Results for crystals of two elements: volume per atom and elastic constant C33

The volume per atom and elastic constant C33 of 10 crystals of two elements were computed at the MACE-MPA-0 level with MACE. The table below collects the results.

| crystal | volume per atom (Å³) | C33 (GPa) |
|---|---|---|
| BiSb7 (R3m) | 33.038 | 38 |
| GePb9 (R3m) | 40.338 | 39 |
| In3Au2 (P-3m1) | 23.985 | 46 |
| Ge3Sb4 (P31c) | 31.535 | 49 |
| Ga6O (R-3m) | 21.234 | 59 |
| MoPb2 (P6_222) | 22.555 | 167 |
| TaNb (P4/nmm) | 18.312 | 240 |
| Co3Pd (P-6m2) | 12.198 | 355 |
| CoRu (NiAs type) | 12.522 | 430 |
| Pt3Ru2 (R-3m) | 15.001 | 437 |

A larger volume per atom generally went together with a lower elastic constant C33. Pt3Ru2 was an exception when compared with Co3Pd. Its volume per atom was larger, 15.001 Å³ against 12.198 Å³, and yet its elastic constant C33 was higher, 437 GPa against 355 GPa. GePb9 had the largest volume per atom in the table (40.338 Å³), and Co3Pd had the smallest volume per atom (12.198 Å³).